## Crystals of three elements compared by mean nearest-neighbour distance, density, reflectance at 589 nm and extinction coefficient at 193 nm

Using VASP and HSE06+D3, the mean nearest-neighbour distance, density, reflectance at 589 nm and extinction coefficient at 193 nm were calculated for 8 crystals of three elements, as listed in the table below.

| crystal | structure | mean nearest-neighbour distance (Å) | density (g/cm³) | reflectance at 589 nm (%) | extinction coefficient at 193 nm |
|---|---|---|---|---|---|
| ScNbF8 | Amm2 | 1.944 | 3.977 | 5.12 | 0.0 |
| NbAlF8 | Amm2 | 1.755 | 3.216 | 3.33 | 0.0 |
| NbInF8 | Amm2 | 1.967 | 4.696 | 4.67 | 0.0 |
| CuCN | P6mm | 1.378 | 2.753 | 8.81 | 0.6 |
| AgCN | P6mm | 1.441 | 3.692 | 8.09 | 0.8 |
| AuCN | P6mm | 1.414 | 6.691 | 13.43 | 0.8 |
| Bi2TeSe2 | R-3m | 2.928 | 7.555 | 53.43 | 1.6 |
| Zr2PtS6 | P-31m | 2.444 | 4.733 | 31.66 | 1.7 |

A higher extinction coefficient at 193 nm tends to come with a higher reflectance at 589 nm in this table. AgCN does not fit this tendency. Its extinction coefficient at 193 nm is higher than that of CuCN (0.8 against 0.6), yet its reflectance at 589 nm is lower (8.09 % against 8.81 %). Splitting the table helps here: 3 crystals contain niobium, with a mean extinction coefficient at 193 nm of 0.0, against 1.1 for the others.